The longitudinal speed of sound, mean nearest-neighbour distance and elastic constant C12 of crystals that contain lithium

What follows is a table of longitudinal speed of sound, mean nearest-neighbour distance and elastic constant C12 for 18 crystals that contain lithium, all of it calculated with PBEsol in GPAW.

| crystal | structure | longitudinal speed of sound (km/s) | mean nearest-neighbour distance (Å) | C12 (GPa) |
|---|---|---|---|---|
| LiZn2 | P6/mmm | 4.38 | 2.551 | 40.22 |
| BaLiBi | P6_3/mmc | 3.17 | 3.139 | 12.10 |
| LiC | I4_1/acd | 7.65 | 1.732 | 48.02 |
| LiH | rock salt | 10.86 | 2.000 | 11.06 |
| LiAlS2 | P3m1 | 5.68 | 2.234 | 40.66 |
| Li5Zr2 | R-3m | 4.08 | 2.710 | 16.11 |
| Ca2LiTl | Heusler | 3.64 | 3.296 | 21.35 |
| BaLiH3 | cubic perovskite | 4.99 | 2.143 | 14.84 |
| LiGaS2 | P-3m1 | 5.57 | 2.500 | 55.40 |
| LiAu3 | Cu3Au type | 3.36 | 2.835 | 113.46 |
| Li2ZnSiS4 | I-4 | 5.45 | 2.236 | 31.43 |
| LiBeCuIr | F-43m | 4.87 | 2.402 | 124.61 |
| Li2AlAg | F-43m | 4.89 | 2.705 | 46.96 |
| NaLi2As | Heusler | 5.04 | 2.772 | 22.45 |
| LiMgSn | half-Heusler | 3.79 | 2.753 | 28.62 |
| LiZnPSe4 | I-4 | 3.17 | 2.300 | 13.53 |
| LiMg | CsCl type | 6.18 | 2.960 | 21.21 |
| LiInSe2 | P3m1 | 3.21 | 2.516 | 31.69 |

The elastic constants C12 range from 11.06 GPa for LiH up to 124.61 GPa for LiBeCuIr. There is no obvious pattern connecting the elastic constant C12 with the longitudinal speed of sound in this set.